We calculated the effective electron mass and band gap of 14 crystals that contain yttrium with SCAN, using VASP 6.6.1, and list them in the table. The calculations use crystal structures that had already been relaxed with another method, PBEsol. Only the mean atomic mass is not a calculated result. It is obtained from the formula.

```
crystal	structure	mean atomic mass (u)	electron mass (mₑ)	band gap (eV)
Y2GaInO6	P-6m2	46	0.404	2.80
La3YSc4O12	Im-3m	44	0.631	3.12
LaYSe3	P3m1	93	0.557	1.98
YScN2	Fd-3m	40	0.204	0.34
YAlO3	cubic perovskite	33	0.467	3.41
YScTaNbO8	P2	45	2.288	4.14
LaYTe3	P3m1	122	0.383	1.00
Y2ScAlN4	R3m	38	0.275	0.62
Y2ScGaN4	R3m	44	0.330	0.97
Y2Ge2Te5	P-3m1	107	0.700	0.92
YGa2InO6	P-3m1	44	0.315	2.43
YSc2AlN4	Pmmm	33	0.293	0.63
LaYAl2O6	I-42m	38	0.627	4.22
YScGaN3	P3m1	41	0.379	1.20
```

The effective electron mass ranges from 0.204 mₑ for YScN2 up to 2.288 mₑ for YScTaNbO8. Crystals with a larger effective electron mass tend to have a larger band gap as well. Y2Ge2Te5 and Y2GaInO6 provide a counterexample. The effective electron mass of Y2Ge2Te5 is larger (0.700 mₑ against 0.404 mₑ), but the band gap of Y2Ge2Te5 is smaller (0.92 eV against 2.80 eV).